## A table of elastic constant C11 and mean nearest-neighbour distance for crystals with the zinc-blende structure

For each of 12 crystals with the zinc-blende structure, the table shows the elastic constant C11 and mean nearest-neighbour distance. These are calculated values (MACE-MPA-0, MACE 0.3.16).

```
crystal  C11 (GPa)  mean nearest-neighbour distance (Å)
ScN            175                                 2.12
BP             213                                 1.96
BSb            199                                 2.30
HgO             83                                 2.30
ZnSe            79                                 2.49
ZrC            218                                 2.20
BN             682                                 1.57
CdTe            42                                 2.88
InSb            52                                 2.86
BAs            246                                 2.08
SnC            167                                 2.19
BeSe           131                                 2.26
```

On the whole, the elastic constant C11 drops as the mean nearest-neighbour distance rises, though not in every case. BSb and SnC run the other way. The mean nearest-neighbour distance of BSb, at 2.30 Å, is larger than the 2.19 Å of SnC, yet the elastic constant C11 of BSb is higher, at 199 GPa against 167 GPa. The mean elastic constant C11 is 335 GPa among the 4 crystals that contain boron and 118 GPa among the others. The elastic constant C11 is highest for BN (682 GPa) and lowest for CdTe (42 GPa). In the series BN 682 GPa, BP 213 GPa, BAs 246 GPa, BSb 199 GPa, one element moves down its group, but the elastic constant C11 neither rises nor falls throughout.